# Calculated density of states near the Fermi level and maximum shift of a host atom of point defects in crystals that contain copper

Below are 6 point defects in crystals that contain copper. For each, the density of states near the Fermi level and maximum shift of a host atom were calculated. The calculations used PBEsol in VASP 6.6.1.

\begin{tabular}{lrrrr}
\hline
crystal & crystal structure & defect & DOS within 0.4 eV of the Fermi level (states/eV per atom) & max. shift of a host atom (Å) \\
\hline
Ca2Cu6P5 & I4/mmm & P vacancy (site 3 of 3), cell of 25 atoms & 0.24 & 0.1 \\
Cu & P6\_3/mmc & Cu vacancy (site 1 of 2), cell of 35 atoms & 0.29 & 0.0 \\
Y2CuAuSb4 & P-4m2 & Au-on-Sb antisite (site 3 of 3), cell of 32 atoms & 0.33 & 0.2 \\
Cu8Sb3As & P4mm & Sb vacancy (site 2 of 3), cell of 23 atoms & 0.33 & 0.1 \\
Ni2CuO4 & spinel & Ni vacancy, cell of 27 atoms & 0.64 & 0.2 \\
CoCu5 & R-3m & Co vacancy, cell of 23 atoms & 0.72 & 0.3 \\
\hline
\end{tabular}

The maximum shift of a host atom is largest for the Co vacancy in CoCu5 and smallest for the Cu vacancy in Cu. The values are 0.3 Å and 0.0 Å. The density of states near the Fermi level tends to follow the maximum shift of a host atom. It is mostly higher where the maximum shift of a host atom is larger. The P vacancy in Ca2Cu6P5 is an exception. Its maximum shift of a host atom is larger than that of the Cu vacancy in Cu, 0.1 Å against 0.0 Å. Yet its density of states near the Fermi level is lower, 0.24 states/eV per atom against 0.29 states/eV per atom.